For 11 films with (11-20) faces, the surface energy and mean nearest-neighbour distance were calculated with MACE-MPA-0 in MACE and collected in the table below.

```
crystal           crystal structure   film  surface energy (J/m²)  mean nearest-neighbour distance (Å)
InBSb2(11-20)                  P3m1  6.1 Å                  0.067                               2.3211
ZnHg4S5(11-20)                  R3m  8.3 Å                  0.150                               2.4694
In2SbAs(11-20)                 P3m1  9.0 Å                  0.346                               2.6967
AlGaSbP(11-20)                  R3m  4.1 Å                  0.434                               2.4051
Y2Se2S(11-20)                 P-6m2  4.4 Å                  0.479                               2.6785
Ga4SbAsP2(11-20)                R3m  8.1 Å                  0.496                               2.4062
Mg3ZnS4(11-20)                P-6m2  6.3 Å                  0.536                               2.4017
MgZnCdO3(11-20)                P3m1  6.6 Å                  0.858                               1.9730
CoAgO2(11-20)              P6_3/mmc  7.2 Å                  0.953                               1.9360
AlAgO2(11-20)              P6_3/mmc  5.8 Å                  0.973                               1.8897
TiTaC2(11-20)                  R-3m  4.6 Å                  3.233                               2.1206
```

The mean nearest-neighbour distance ranged from 1.8897 Å for AlAgO2(11-20) to 2.6967 Å for In2SbAs(11-20). A larger mean nearest-neighbour distance tended to go with a lower surface energy in this table. Y2Se2S(11-20) and InBSb2(11-20) did not fit this. The mean nearest-neighbour distance of Y2Se2S(11-20) was larger (2.6785 Å against 2.3211 Å), but its surface energy, 0.479 J/m², was higher than the 0.067 J/m² of InBSb2(11-20).